Table of calculated density of states near the Fermi level, defect formation energy and maximum shift of a host atom for point defects in crystals that contain niobium

Calculations with the unnamed code at the LDA level yielded the density of states near the Fermi level, defect formation energy and maximum shift of a host atom reported below for 14 point defects in crystals that contain niobium.

```
crystal,crystal structure,defect,DOS within 0.4 eV of the Fermi level (states/eV per atom),defect formation energy (eV),max. shift of a host atom (Å)
NbN,WC type,"N interstitial, cell of 37 atoms",0.2,7.0,0.68
TaNbN2,Imm2,"Nb vacancy, cell of 31 atoms",0.2,4.0,0.14
Hf5NbC6,P-3m1,"Hf vacancy (site 3 of 3), cell of 47 atoms",0.2,8.7,0.07
Nb2MoN3,Cmcm,"Nb vacancy, cell of 35 atoms",0.3,1.2,0.11
Sr2TiNbO6,P4/mmm,"O vacancy (next to 2 Ti), cell of 29 atoms",0.3,6.5,0.17
BaTaNb2O6,Amm2,"Nb interstitial, cell of 31 atoms",0.3,1.8,0.42
Nb2CN,R-3m,"Nb vacancy, cell of 27 atoms",0.3,3.0,0.14
NbSiC2,P6_3mc,"C-on-Si antisite, cell of 32 atoms",0.4,4.3,0.36
Zr2NbMoN4,Pmm2,"Mo vacancy, cell of 31 atoms",0.4,0.8,0.19
Ti2NbWO8,Pm,"O vacancy (site 4 of 8), cell of 23 atoms",0.4,6.0,0.21
Ti2NbN3,C2/m,"N vacancy (site 3 of 4), cell of 23 atoms",0.4,2.8,0.08
Ti2NbVO8,Cmm2,"O vacancy (site 2 of 4), cell of 23 atoms",0.5,5.3,0.43
Nb3Sb,P4_2/mmc,"C interstitial, −2.4% biaxial strain in the (001) plane, cell of 33 atoms",0.5,2.5,0.33
Nb2PtIrMo4,Pm,"Mo-on-Nb antisite (site 2 of 2), cell of 32 atoms",1.0,0.4,0.07
```

No systematic connection between the defect formation energy and the maximum shift of a host atom is apparent in these data.

The defects considered here are neutral, with energies given for atoms exchanged with the pure elements.